Crystals that contain tellurium and their calculated band gaps

Calculations with PySCF 2.15.1 at the PBE0 level supply the band gaps of the 13 crystals that contain tellurium assembled in the table. The structures had been optimised beforehand with rev-vdW-DF2, a different method from that of the present calculations. The mean atomic mass requires no calculation, since it is fixed by the formula of each crystal.

```
crystal,structure,band gap (eV),mean atomic mass (u)
Ge4TeSe2S,Pm,1.8,76.02
WMoTe4,P-6m2,1.8,131.70
MoTe2,P6_3/mmc,1.8,117.05
WMoTeSe3,P3m1,1.7,107.38
Mo2Te3Se,P3m1,1.7,108.95
TeSe2,C2/m,1.6,95.18
Sn4TeSe2S,Pm,1.6,99.06
W2Te3S,P3m1,1.5,130.42
Ge2Sn2TeSe2S,Pm,1.4,87.54
Mo2Te3S,P3m1,1.3,101.13
GeSnTeSe,Pmn2_1,1.2,99.48
GeTe,rock salt,1.1,100.11
Sn2TeSe,Amm2,0.9,111.00
```

Averaged over the 4 crystals that contain tin, the band gap is 1.3 eV, while the other crystals average 1.6 eV. Within this table, the band gap and the mean atomic mass show no clear relation to each other. These calculations leave open whether each of the crystals can be made, and several of them have so far existed only on paper.